# The lattice parameter c, mean nearest-neighbour distance and density of crystals of space group R-3m that contain selenium

We calculated the lattice parameter c, mean nearest-neighbour distance and density of 9 crystals of space group R-3m that contain selenium. The calculations used revPBE+D3(BJ) and were run in CP2K.

```
crystal  c (Å)  mean nearest-neighbour distance (Å)  density (g/cm³)
InBiSe2  21.16                                 2.99              7.3
NaBiSe2  20.66                                 2.95              6.3
Bi2Se3   27.87                                 2.90              7.9
Cd2TeSe  20.33                                 2.87              7.3
AgBiSe2  19.20                                 2.84              8.3
AuBiSe2  18.80                                 2.82             10.1
ZnPbSe2  19.99                                 2.77              7.8
In2Se3   26.96                                 2.72              6.3
CuBiSe2  18.71                                 2.71              8.4
```

The largest lattice parameter c belongs to Bi2Se3, at 27.87 Å. The smallest belongs to CuBiSe2, at 18.71 Å. As a tendency, the lattice parameter c is smaller in crystals whose density is higher. Bi2Se3 and NaBiSe2 break the tendency. With 7.9 g/cm³, Bi2Se3 has a higher density than NaBiSe2, which has 6.3 g/cm³. Yet the lattice parameter c of Bi2Se3, 27.87 Å, is larger than that of NaBiSe2, 20.66 Å. A similar density does not mean a similar lattice parameter c. Bi2Se3 has 7.9 g/cm³ and ZnPbSe2 has 7.8 g/cm³, but their lattice parameters c are 27.87 Å and 19.99 Å. The series CuBiSe2 18.71 Å, AgBiSe2 19.20 Å, AuBiSe2 18.80 Å replaces one element by the next one down its group. The lattice parameter c neither rises nor falls all the way.